Listed below are 10 crystals that contain oxygen with their band gaps, as computed with HSE06 in VASP. These calculations used structures relaxed in advance with PBEsol. The mean atomic mass is not a result of the calculations. It follows from the chemical formula.

```
crystal      structure  mean atomic mass (u)  band gap (eV)
Al2CO              R3m                 20.49           0.31
BaTi2SnO6        Fm-3m                 44.78           2.48
InGaZnO4           R3m                 44.85           2.97
Ti2GeSnO8         Cmm2                 34.59           3.30
HfTi3O8           Cmmm                 37.51           3.46
YAlGaBiO6           R3                 49.06           4.16
ZrHfTi2O8         P2_1                 41.12           4.39
Ba2CeZrO6       P4/mmm                 60.20           4.40
MgO        zinc blende                 20.15           5.23
YScO3              R-3                 36.37           6.09
```

The band gap ranges from 0.31 eV for Al2CO to 6.09 eV for YScO3. In this table the band gap and the mean atomic mass show no clear relation. The band gap of ZrHfTi2O8 (4.39 eV) is close to that of Ba2CeZrO6 (4.40 eV). Their mean atomic mass, however, differs clearly, at 41.12 u and 60.20 u.